Crystals of three elements: shear modulus, volume per atom and bulk modulus

The shear modulus, volume per atom and bulk modulus given here for 6 crystals of three elements are computed values. They come from LDA calculations carried out with VASP 6.6.1.

<table>
<tr><th>crystal</th><th>shear modulus (GPa)</th><th>volume per atom (Å³)</th><th>bulk modulus (GPa)</th></tr>
<tr><td>Cd3HgSe4 (P-43m)</td><td>15.64</td><td>27.54</td><td>57.91</td></tr>
<tr><td>AlTlSe2 (I4/mcm)</td><td>19.07</td><td>24.33</td><td>38.80</td></tr>
<tr><td>YScN2 (Pmmn)</td><td>145.53</td><td>12.48</td><td>199.52</td></tr>
<tr><td>NbSiC2 (P6_3mc)</td><td>95.28</td><td>11.97</td><td>211.82</td></tr>
<tr><td>MoSnO4 (Cmmm)</td><td>87.71</td><td>11.58</td><td>222.99</td></tr>
<tr><td>GaAlN2 (P3m1)</td><td>117.14</td><td>10.69</td><td>207.25</td></tr>
</table>

Bulk modulus and volume per atom tend to move in opposite directions. Where the bulk modulus is higher, the volume per atom is usually smaller. Cd3HgSe4 and AlTlSe2 run against this trend. Cd3HgSe4 has the higher bulk modulus (57.91 GPa against 38.80 GPa). Yet its volume per atom is larger, at 27.54 Å³ against 24.33 Å³. Of all crystals listed, Cd3HgSe4 has the largest volume per atom (27.54 Å³). GaAlN2 has the smallest volume per atom (10.69 Å³).